Using the unnamed code at the rVV10 level, the elastic constant C44, elastic constant C33 and transverse speed of sound were computed for 10 crystals of four elements, and the table below reports them. While the other values are calculated, the mean atomic mass is simply obtained from the chemical formula.

| crystal | structure | mean atomic mass (u) | C44 (GPa) | C33 (GPa) | transverse speed of sound (km/s) |
|---|---|---|---|---|---|
| CaAlSiH | P3m1 | 24.0 | 34 | 62.3 | 4.106 |
| ZnCdC2N4 | R-3m | 32.2 | 10 | 308.5 | 2.227 |
| SrAlSiH | P3m1 | 35.9 | 38 | 64.9 | 3.603 |
| BaAlSiH | P3m1 | 48.4 | 39 | 67.0 | 3.183 |
| CaCdPF | P4/nmm | 50.6 | 17 | 78.6 | 2.325 |
| Ba2TiRuO6 | P4/mmm | 52.0 | 102 | 289.7 | 3.804 |
| La2MnCdO6 | R-3 | 54.1 | 25 | 212.6 | 2.291 |
| ZnAl2SiAs4 | I-42m | 55.9 | 52 | 100.7 | 3.163 |
| SrCdPF | P4/nmm | 62.5 | 26 | 70.5 | 2.351 |
| ZnGa2SiAs4 | I-42m | 66.6 | 51 | 97.0 | 2.898 |

Of the crystals in the table, CaAlSiH has the highest transverse speed of sound, at 4.106 km/s, and ZnCdC2N4 the lowest transverse speed of sound, at 2.227 km/s. In general, a higher transverse speed of sound goes along with a higher elastic constant C44 in these crystals, with some exceptions. The tendency does not hold for CaAlSiH and ZnAl2SiAs4. Here the crystal with the higher transverse speed of sound is CaAlSiH (4.106 km/s against 3.163 km/s), but the elastic constant C44 of CaAlSiH (34 GPa) is lower than that of ZnAl2SiAs4 (52 GPa). The tendency is broken by SrAlSiH and ZnGa2SiAs4 as well, since SrAlSiH has the higher transverse speed of sound (3.603 km/s against 2.898 km/s) while its elastic constant C44, 38 GPa, is lower than the 51 GPa of ZnGa2SiAs4. Calculations of this kind do not show whether all of these crystals can be made, and some of them exist only on paper.